The band gaps of 6 crystals of space group R3 that contain oxygen were computed with PBEsol in SIESTA 5.4.2. The table collects the results. The structures used here had been relaxed with PBE. The mean atomic mass follows directly from the formula and was not calculated.

| crystal | band gap (eV) | mean atomic mass (u) |
|---|---|---|
| TaV2MoO6 | 0.00 | 47 |
| NaTaAgSbO6 | 1.69 | 53 |
| NaLi3Nb2Sb2O12 | 2.36 | 33 |
| Al2GaInO6 | 2.85 | 33 |
| LuAl2GaO6 | 3.54 | 39 |
| Li7TaO6 | 4.33 | 23 |

Li7TaO6 has the largest band gap, at 4.33 eV, and TaV2MoO6 the smallest, at 0.00 eV. The band gap tends to fall as the mean atomic mass rises. The tendency does not hold for LuAl2GaO6 and NaLi3Nb2Sb2O12. Although the mean atomic mass of LuAl2GaO6 is higher (39 u against 33 u), its band gap is larger (3.54 eV against 2.36 eV). With PBEsol, calculated band gaps are usually smaller than measured values.